Using VASP with r2SCAN, we calculated the distance to the site's neighbours and change in volume per atom of 12 point defects in crystals that contain phosphorus, and the results are collected in the table.

```
crystal      crystal structure                      defect  mean distance to neighbours (Å)  change in volume (%)
LiLaCdP2                  Pmmm                    16.7% Ga                           2.7534                -0.659
YP                   rock salt                    12.5% Zr                           2.7393                -3.168
ScP                  rock salt  Zr-doped, cell of 32 atoms                           2.6519                -0.381
Al2In2Sb3P                 R3m  Ge-doped, cell of 32 atoms                           2.5785                 0.197
TaP                     I4_1md                      25% Nb                           2.5356                 0.190
Al2Ga3As2P3                 Cm                    16.7% Mg                           2.5149                 0.963
Al3SbAsP                  P3m1                     3.7% Si                           2.4853                -0.412
Ga2In2AsP3                 R3m  Ge-doped, cell of 32 atoms                           2.4497                 0.796
AlGa3P2N2                   Cm   S-doped, cell of 32 atoms                           2.3947                 3.968
Al2Ga3InP6                P3m1                    16.7% Si                           2.3117                -0.560
Li3PO4                  Pmn2_1                    16.7% Mn                           2.1226                 4.014
Ga2AsP                   P-4m2                       25% N                           2.1098                -5.975
```

At 2.7534 Å, the distance to the site's neighbours of LiLaCdP2 with 16.7% Ga is the largest listed. Ga2AsP with 25% N sits at the other end with 2.1098 Å. Sorted by distance to the site's neighbours, the crystals fall in no recognizable order of change in volume per atom. Li3PO4 with 16.7% Mn and Ga2AsP with 25% N have nearly the same distance to the site's neighbours (2.1226 Å and 2.1098 Å) but clearly different change in volume per atom: 4.014 % against -5.975 %. Of the entries, 5 contain gallium. Their mean distance to the site's neighbours is 2.3562 Å, against 2.5524 Å for the remainder.